Elastic constant C33, mean nearest-neighbour distance and maximum zone-centre phonon frequency without LO shift for a set of crystals that contain silver

I calculated the elastic constant C33, mean nearest-neighbour distance and maximum zone-centre phonon frequency without LO shift of 13 crystals that contain silver with MACE-MPA-0 in MACE 0.3.16, and the results are in the table below.

```
crystal,C33 (GPa),mean nearest-neighbour distance (Å),"max. phonon at Γ, no LO shift (cm⁻¹)"
TaNbAg2O6 (R-3),250.1,2.10,867.54
Al3CuAg (P3m1),119.0,2.52,310.00
Co3CuAg2 (P3m1),205.2,2.57,224.88
GdAgS2 (R3m),35.8,2.58,275.92
Al3Ni2Ag3 (P4mm),183.3,2.61,305.18
NaAgSe (I4/mmm),45.7,2.62,244.42
AgRh3 (P4/mmm),217.8,2.69,178.94
AgAuPd2Sn (P3m1),155.6,2.72,172.01
CuAgPt2 (P4/mmm),192.4,2.76,181.21
TiAlAg (I4mm),140.6,2.77,297.29
ZnAgPt2 (P4/mmm),188.7,2.79,177.17
Ag5Pd4Sn3 (P3m1),131.3,2.80,153.31
Al3Ag (P4/mmm),126.1,2.85,250.80
```

Knowing the elastic constant C33 of one of these crystals doesn't tell you much about its mean nearest-neighbour distance. The lowest elastic constant C33 belongs to GdAgS2, at 35.8 GPa. The highest belongs to TaNbAg2O6, at 250.1 GPa.